Table of change in volume per atom, substitution energy and maximum gap near the Fermi level for zirconium-doped crystals

The 9 zirconium-doped crystals in the table below were calculated with PBEsol in the unnamed plane-wave code, and for each we give the change in volume per atom, substitution energy and maximum gap near the Fermi level.

```
crystal     crystal structure                                                                defect  change in volume (%)  substitution energy (eV)  max. gap near the Fermi level (eV)
ThPdSn           half-Heusler                                            Zr-doped, cell of 24 atoms                −2.037                     0.482                                0.28
ScInN2                   R-3m  Zr-doped, +1.6% biaxial strain in the (0001) plane, cell of 28 atoms                 0.233                    −3.475                                1.51
Sr3Ti2O7               I4/mmm                                            Zr-doped, cell of 48 atoms                 2.005                     0.007                                1.94
Ga2O3                    C2/m                                            Zr-doped, cell of 30 atoms                 4.334                    −1.650                                2.16
Sc3Zn2InO8                 Cm                                            Zr-doped, cell of 28 atoms                 1.331                     1.450                                2.24
TiZnO3                    R3c                                            Zr-doped, cell of 40 atoms                 1.806                    −0.657                                2.94
ScTaO4                   Pnc2                                            Zr-doped, cell of 24 atoms                 0.612                     1.399                                3.35
TiSiO4                     C2                                            Zr-doped, cell of 36 atoms                 0.970                    −0.358                                3.82
SrHfO3                   Pnma                                            Zr-doped, cell of 40 atoms                 0.169                     0.231                                4.09
```

The maximum gap near the Fermi level and the substitution energy do not appear to be related in any systematic way here. The maximum gap near the Fermi level is largest for Zr-doped SrHfO3 (4.09 eV) and smallest for Zr-doped ThPdSn (0.28 eV).

We treat the defects as neutral and take their energies with respect to exchanging atoms with the pure elements.